### Crystals of space group F-43m that contain sulfur: lattice parameter a, band gap and density

The lattice parameter a, band gap and density below were calculated for 6 crystals of space group F-43m that contain sulfur with WC, using SIESTA 5.4.2.

| crystal | a (Å) | band gap (eV) | density (g/cm³) |
|---|---|---|---|
| CaSO4 | 8.478 | 5.56 | 1.484 |
| ZnSO4 | 7.845 | 4.49 | 2.221 |
| HgSO4 | 8.492 | 1.85 | 3.218 |
| PtTeS | 10.566 | 0.57 | 7.990 |
| MoTeS | 10.170 | 0.00 | 6.456 |
| CuSO4 | 7.878 | 0.00 | 2.168 |

PtTeS has the largest lattice parameter a in the table, 10.566 Å, and ZnSO4 the smallest lattice parameter a, 7.845 Å. A higher density tends to go with a larger lattice parameter a. ZnSO4 goes against this: its density is higher than that of CaSO4 (2.221 g/cm³ against 1.484 g/cm³), yet its lattice parameter a is smaller (7.845 Å against 8.478 Å).